This table gives formation energy, density and volume per atom for 12 crystals that contain indium. Calculations done in MACE at the MACE-MPA-0 level.

```
crystal       structure  formation energy (eV/atom)  density (g/cm³)  volume per atom (Å³)
Al2GaInN4          P3m1                       −0.79            5.030                  12.2
ScAl2Ga4InN8      I-4m2                       −0.76            5.130                  12.2
GaInNi2Cu2        P-6m2                       −0.06            8.686                  13.7
LaScInBiO6           Pm                       −2.47            6.602                  15.2
ScIn2N3          Cmc2_1                       −0.53            5.627                  15.6
Al4In            I4/mmm                        0.09            4.019                  18.4
In3NiAg2Au9        P3m1                       −0.02           12.852                  20.6
Zr6InCoSb         P-62m                       −0.43            7.285                  21.3
AlIn5Pt3           P3m1                       −0.53            9.999                  21.9
AlIn3P4            Pmm2                       −0.32            4.107                  25.0
TaInSe4            Cmmm                       −0.46            6.401                  26.4
InSe               Pnma                       −0.42            6.036                  26.7
```

For density, In3NiAg2Au9 is at the top with 12.852 g/cm³ and Al4In at the bottom with 4.019 g/cm³. In this table, volume per atom does not track density in any visible way. Rule used here: density equals mean atomic mass over volume per atom. Mass in u, volume in Å³, times 1.6605 gives g/cm³.